Band gap and formation energy of crystals of space group P-4m2

The table lists 17 crystals of space group P-4m2. For each one it gives the band gap and formation energy. All values were calculated with r2SCAN+rVV10 in VASP.

| crystal | band gap (eV) | formation energy (eV/atom) |
|---|---|---|
| Al2PN | 0.000 | −0.91 |
| Hf3NbO8 | 0.000 | −3.59 |
| AlBiSb2 | 0.000 | 0.12 |
| HgPbSe2 | 0.327 | −0.26 |
| Si2GeSn | 0.392 | 0.13 |
| InBP2 | 0.424 | −0.02 |
| Ga2SbP | 0.457 | −0.28 |
| GaBP2 | 0.646 | −0.27 |
| HgPbS2 | 0.694 | −0.29 |
| Al2SbP | 0.868 | −0.40 |
| AlBP2 | 0.887 | −0.34 |
| InAlSb2 | 0.986 | −0.20 |
| Zr3HfS8 | 1.167 | −1.64 |
| SiSnC2 | 1.366 | 0.27 |
| GeSiC2 | 1.759 | −0.03 |
| CdHgI4 | 1.858 | −0.76 |
| ZrHf3O8 | 4.950 | −3.92 |

The band gap does not tell you much about the formation energy here. We see no clear trend. In the series AlBP2 0.887 eV, GaBP2 0.646 eV, InBP2 0.424 eV, one element is replaced by the next one down its group. Each time, the band gap decreases.